## Density, transverse speed of sound, heat capacity at 300 K and linear thermal expansion coefficient at 300 K of crystals that contain gallium

Calculated values of density, transverse speed of sound, heat capacity at 300 K and linear thermal expansion coefficient at 300 K are given below for 9 crystals that contain gallium. All were obtained with r2SCAN using VASP 6.6.1.

```
crystal	structure	density (g/cm³)	transverse speed of sound (km/s)	isobaric heat capacity at 300 K (J/(K·mol of atoms))	linear thermal expansion at 300 K (×10⁻⁶/K)
Ga3InN4	Cm	6.34	3.8	18.2	4
Al3GaO6	R3	4.67	5.6	16.5	6
GaIn3N4	Cm	6.73	3.1	19.2	4
Ga3AlN4	Cm	5.43	4.6	16.9	3
GaAlN2	Cm	4.75	5.0	16.3	3
GaSb	R-3m	5.46	2.4	24.0	8
GaP	P4_2/mnm	3.92	3.3	21.9	5
GaSb	wurtzite	5.52	2.5	23.9	7
VGaO4	Cmcm	4.43	3.8	17.9	6
```

Among the crystals listed, Al3GaO6 has the highest transverse speed of sound, at 5.6 km/s, and GaSb (R-3m) the lowest, at 2.4 km/s. Crystals with a higher heat capacity at 300 K tend to have a lower transverse speed of sound. An exception is formed by Al3GaO6 and GaAlN2: the heat capacity at 300 K of Al3GaO6 (16.5 J/(K·mol of atoms)) is higher than that of GaAlN2 (16.3 J/(K·mol of atoms)), yet its transverse speed of sound (5.6 km/s) is higher than that of GaAlN2 (5.0 km/s). Averaged over the 3 crystals that contain aluminium, the transverse speed of sound is 5.1 km/s. For the other crystals the average is 3.1 km/s.